For each of 12 crystals that contain yttrium, effective hole mass and maximum zone-centre phonon frequency without LO shift are given. These were obtained with r2SCAN, run in the unnamed code.

\begin{tabular}{lrrr}
\hline
crystal & structure & hole mass (mₑ) & max. phonon at Γ, no LO shift (cm⁻¹) \\
\hline
Cs2YAgF6 & Fm-3m & 2.65 & 494.9 \\
YTaO4 & C2/c & 1.86 & 820.4 \\
PaYO4 & I4\_1/amd & 1.12 & 663.9 \\
LuYO3 & R-3c & 0.93 & 662.1 \\
Li2YInO4 & I-4m2 & 0.85 & 532.6 \\
LaYSc2O6 & P4/mmm & 0.73 & 803.5 \\
Y2ScInN4 & Cm & 0.62 & 600.3 \\
Y2CdS4 & spinel & 0.57 & 335.3 \\
Y2ScInN4 & R-3m & 0.44 & 597.9 \\
YSc2InN4 & I-4m2 & 0.43 & 520.8 \\
YSc2N3 & C2/m & 0.36 & 625.2 \\
YSc4N5 & I4/mmm & 0.35 & 664.5 \\
\hline
\end{tabular}

In this table, the maximum zone-centre phonon frequency without LO shift does not follow the effective hole mass in any clear way. At 820.4 cm⁻¹, the maximum zone-centre phonon frequency without LO shift of YTaO4 is the highest in the table. The lowest is that of Y2CdS4, at 335.3 cm⁻¹.